For 9 point defects in crystals that contain tin, the table gives the distance to the site's neighbours and change in volume per atom. These values come from calculations with GFN1-xTB, carried out in tblite 0.8.0.

\begin{tabular}{lrrrr}
\hline
crystal & crystal structure & defect & mean distance to neighbours (Å) & change in volume (\%) \\
\hline
Sn & diamond & 6.25\% Al & 2.55 & -4.709 \\
SiGe4Sn3 & P-43m & B-doped, cell of 32 atoms & 2.18 & -4.212 \\
Ge3Sn & P3m1 & 25\% P & 2.48 & -3.017 \\
Si5Ge6Sn & P3m1 & B-doped, cell of 36 atoms & 2.21 & -2.463 \\
Si3Ge2Sn & P3m1 & In-doped, cell of 24 atoms & 2.68 & -1.777 \\
Si3Ge5Sn2 & R3m & 16.7\% Ga & 2.50 & -0.740 \\
Ge11Sn5 & Pmm2 & 4.55\% As & 2.59 & 0.322 \\
Si4SnC5 & R3m & In-doped, cell of 40 atoms & 2.17 & 0.477 \\
Si2Ge7Sn & R3m & 25\% Ga & 2.54 & 1.326 \\
\hline
\end{tabular}

Knowing the distance to the site's neighbours of a crystal in this table tells us little about its change in volume per atom.